Calculated work function and density of states near the Fermi level for films with (100) faces

The table below lists the work function and density of states near the Fermi level of 19 films with (100) faces, all calculated with r2SCAN+rVV10 in VASP 6.6.1. The crystal structures were relaxed beforehand with PBEsol, not with the method used for these values.

```json
[
  {"crystal": "IrRe3(100)", "crystal structure": "I4/mmm", "film": "3.9 Å", "work function (eV)": 4.83, "DOS within 0.2 eV of the Fermi level (states/eV per atom)": 1.3},
  {"crystal": "LaFeSi(100)", "crystal structure": "–", "film": "8 Å, La at the surface", "work function (eV)": 3.27, "DOS within 0.2 eV of the Fermi level (states/eV per atom)": 1.1},
  {"crystal": "OsO2(100)", "crystal structure": "rutile", "film": "4.5 Å", "work function (eV)": 5.41, "DOS within 0.2 eV of the Fermi level (states/eV per atom)": 0.8},
  {"crystal": "YCo2Ge2(100)", "crystal structure": "I4/mmm", "film": "7.8 Å", "work function (eV)": 4.35, "DOS within 0.2 eV of the Fermi level (states/eV per atom)": 0.8},
  {"crystal": "Cu2As(100)", "crystal structure": "P4/nmm", "film": "3.7 Å", "work function (eV)": 5.09, "DOS within 0.2 eV of the Fermi level (states/eV per atom)": 0.8},
  {"crystal": "Fe2PdPt(100)", "crystal structure": "I4/mmm", "film": "7.6 Å", "work function (eV)": 4.78, "DOS within 0.2 eV of the Fermi level (states/eV per atom)": 0.8},
  {"crystal": "TiSi(100)", "crystal structure": "Cmmm", "film": "9.0 Å", "work function (eV)": 3.96, "DOS within 0.2 eV of the Fermi level (states/eV per atom)": 0.7},
  {"crystal": "Ti2Mo2CN(100)", "crystal structure": "I-4m2", "film": "4.2 Å", "work function (eV)": 3.98, "DOS within 0.2 eV of the Fermi level (states/eV per atom)": 0.7},
  {"crystal": "InAu2Sb(100)", "crystal structure": "Pmmn", "film": "4.4 Å", "work function (eV)": 4.45, "DOS within 0.2 eV of the Fermi level (states/eV per atom)": 0.6},
  {"crystal": "Ru2SO3(100)", "crystal structure": "–", "film": "9 Å, S at the surface", "work function (eV)": 5.65, "DOS within 0.2 eV of the Fermi level (states/eV per atom)": 0.6},
  {"crystal": "Ba3Al2Si2(100)", "crystal structure": "Immm", "film": "6.4 Å", "work function (eV)": 2.66, "DOS within 0.2 eV of the Fermi level (states/eV per atom)": 0.6},
  {"crystal": "Al2NiPt(100)", "crystal structure": "P2_1", "film": "4.7 Å", "work function (eV)": 4.72, "DOS within 0.2 eV of the Fermi level (states/eV per atom)": 0.5},
  {"crystal": "Ga5W2(100)", "crystal structure": "–", "film": "14 Å, Ga at the surface", "work function (eV)": 4.75, "DOS within 0.2 eV of the Fermi level (states/eV per atom)": 0.5},
  {"crystal": "LaIrSi3(100)", "crystal structure": "I4mm", "film": "8.5 Å", "work function (eV)": 4.15, "DOS within 0.2 eV of the Fermi level (states/eV per atom)": 0.5},
  {"crystal": "TiPdSi2(100)", "crystal structure": "Pmn2_1", "film": "7.8 Å", "work function (eV)": 4.53, "DOS within 0.2 eV of the Fermi level (states/eV per atom)": 0.4},
  {"crystal": "In4Au(100)", "crystal structure": "C2/m", "film": "9.2 Å", "work function (eV)": 4.13, "DOS within 0.2 eV of the Fermi level (states/eV per atom)": 0.4},
  {"crystal": "NiSi(100)", "crystal structure": "Pnma", "film": "10.2 Å", "work function (eV)": 4.97, "DOS within 0.2 eV of the Fermi level (states/eV per atom)": 0.4},
  {"crystal": "HgTe(100)", "crystal structure": "I-4m2", "film": "8.8 Å", "work function (eV)": 4.77, "DOS within 0.2 eV of the Fermi level (states/eV per atom)": 0.4},
  {"crystal": "Pt4Si2GePb(100)", "crystal structure": "–", "film": "10 Å, Pb at the surface", "work function (eV)": 3.94, "DOS within 0.2 eV of the Fermi level (states/eV per atom)": 0.3}
]
```

- Of all the entries, Ba3Al2Si2(100) has the smallest work function (2.66 eV), while Ru2SO3(100) has the largest (5.65 eV).
- For these crystals, knowing the density of states near the Fermi level doesn't tell you much about the work function.
- Averaged over the 7 crystals that contain silicon, the work function comes to 3.93 eV, compared with 4.74 eV for the remaining ones.